Point defects in crystals that contain cadmium compared by maximum atomic spin moment and change in volume per atom

Values for maximum atomic spin moment and change in volume per atom of 9 point defects in crystals that contain cadmium come from PBEsol calculations run in Quantum ESPRESSO.

| crystal | crystal structure | defect | max. spin moment of an atom (μB) | change in volume (%) |
|---|---|---|---|---|
| Cd4Te3Se | R3m | 25% V | 2.45 | -4.0 |
| Cr2CdS4 | spinel | 25% Co | 2.63 | -3.1 |
| Cd2SeS | P-4m2 | 12.5% Mn | 4.04 | -2.1 |
| ZnCdO2 | P3m1 | Ag-doped, cell of 36 atoms | 0.26 | -0.7 |
| MgCdF4 | Cmmm | 6.25% O, +1.5% biaxial strain in the (010) plane | 0.82 | 0.2 |
| ZnIn4CdO8 | F-43m | N-doped, cell of 28 atoms | 0.46 | 0.3 |
| Al2CdS4 | I-4 | In-doped, cell of 35 atoms | 0.19 | 1.5 |
| MgZnCdO3 | P3m1 | P-doped, cell of 36 atoms | 0.35 | 2.5 |
| Zn2CdO3 | P6_3mc | As-doped, cell of 36 atoms | 0.26 | 2.9 |

A larger maximum atomic spin moment usually goes with a smaller change in volume per atom. Cd2SeS with 12.5% Mn and Cd4Te3Se with 25% V go against this: Cd2SeS with 12.5% Mn has the larger maximum atomic spin moment (4.04 μB vs 2.45 μB), yet its change in volume per atom is larger (-2.1 % vs -4.0 %). Another exception is N-doped ZnIn4CdO8 against Ag-doped ZnCdO2. The maximum atomic spin moment of N-doped ZnIn4CdO8 is larger, 0.46 μB against 0.26 μB, but its change in volume per atom of 0.3 % is larger than the -0.7 % of Ag-doped ZnCdO2. As-doped Zn2CdO3 has the largest change in volume per atom (2.9 %), Cd4Te3Se with 25% V the smallest (-4.0 %). Averaged over the 4 crystals that contain oxygen, the change in volume per atom is 1.2 %, against -1.5 % for the rest.